Here we compare 8 crystals of space group P-6m2 in terms of their minimum direct gap and density. The values were computed with LAK, using VASP. Unlike the other columns, the mean atomic mass is not calculated but read off from the formula.

```
crystal	minimum direct gap (eV)	density (g/cm³)	mean atomic mass (u)
SrSn2PbO6	3.2	6.748	63
GaAlN2	2.7	4.860	31
Ag3BrCl2	1.5	5.424	79
Tl3BrCl2	2.8	5.880	127
In3BrCl2	1.9	3.794	83
InAlN2	2.0	5.465	42
KCdGeO3F	1.5	3.931	42
YAlN2	1.0	4.191	36
```

In this set, no crystal exceeds SrSn2PbO6 in minimum direct gap (3.2 eV), and none falls below YAlN2 (1.0 eV). On the whole, the minimum direct gap is larger in crystals whose density is higher, although not in every case. One exception is YAlN2: its density of 4.191 g/cm³ is higher than that of In3BrCl2 (3.794 g/cm³), but its minimum direct gap, 1.0 eV, is smaller than the 1.9 eV of In3BrCl2.